**Data set: density, elastic constant C13 and elastic constant C44 of crystals that contain sulfur**

This data set lists the density, elastic constant C13 and elastic constant C44 of 8 crystals that contain sulfur. All values were calculated with MACE-MPA-0 in MACE.

| crystal | structure | density (g/cm³) | C13 (GPa) | C44 (GPa) |
|---|---|---|---|---|
| Li4CS6O | P31m | 2.05 | 13.7 | 17.73 |
| GeSnSeS | P4/mmm | 5.23 | 18.5 | 13.25 |
| Mn2HgS3 | P3m1 | 4.68 | 24.1 | 9.22 |
| Na2SO | P31m | 2.18 | 25.8 | 12.29 |
| Mg3HgTe2S2 | P3m1 | 4.19 | 26.9 | 12.94 |
| Cd2PbS3 | P-3m1 | 6.43 | 48.1 | 29.09 |
| Ni4Sb3S5 | R3 | 6.16 | 70.7 | 53.94 |
| LuTiSO6 | P312 | 6.00 | 105.5 | 70.17 |

At 6.43 g/cm³, the density of Cd2PbS3 is the highest in the table, whereas that of Li4CS6O, at 2.05 g/cm³, is the lowest. Crystals with a higher density generally also have a higher elastic constant C13, although the pattern is not without exceptions. The trend does not hold for GeSnSeS and Na2SO. Although GeSnSeS has the higher density of the two (5.23 g/cm³ versus 2.18 g/cm³), its elastic constant C13 of 18.5 GPa is lower than that of Na2SO (25.8 GPa). The same holds for Cd2PbS3 compared with LuTiSO6: although the density of Cd2PbS3 (6.43 g/cm³) is higher than that of LuTiSO6 (6.00 g/cm³), the elastic constant C13 of Cd2PbS3 is lower, at 48.1 GPa against 105.5 GPa.